Calculation of maximum shift of a host atom and outward shift of the neighbours for germanium vacancies

Calculations were carried out with LAMMPS at the Tersoff level for 10 germanium vacancies. The maximum shift of a host atom and outward shift of the neighbours obtained are listed below.

```
crystal,crystal structure,defect,max. shift of a host atom (Å),mean outward shift of neighbours (Å)
Si3Ge13,Cm,"Ge vacancy (site 12 of 13), cell of 31 atoms",2.53,-0.64
Si3Ge7,Imm2,"Ge vacancy (site 2 of 4), cell of 29 atoms",2.48,-0.63
Ge,P6_3/mmc,"Ge vacancy (site 1 of 2), cell of 31 atoms",0.12,0.09
SiGe,Imm2,"Ge vacancy (next to 2 Ge and 2 Si), cell of 31 atoms",0.13,0.10
SiGe3,P3m1,"Ge vacancy (site 8 of 9), cell of 47 atoms",0.24,0.11
Si3Ge2,C2/m,"Ge vacancy (next to 3 Ge and 1 Si), cell of 29 atoms",0.23,0.13
Si5Ge,C2/m,"Ge vacancy, cell of 23 atoms",0.81,0.13
SiGe15,P3m1,"Ge vacancy (site 3 of 15), cell of 47 atoms",0.14,0.13
Si2Ge,P-3m1,"Ge vacancy, +1% biaxial strain in the (0001) plane, cell of 23 atoms",0.15,0.15
Si5Ge3,R3m,"Ge vacancy (site 3 of 3), cell of 31 atoms",0.24,0.16
```

The largest outward shift of the neighbours in the table is found for the Ge vacancy in Si5Ge3 (0.16 Å), and the smallest for the Ge vacancy in Si3Ge13 (-0.64 Å). No clear relation between the maximum shift of a host atom and the outward shift of the neighbours is apparent in this table.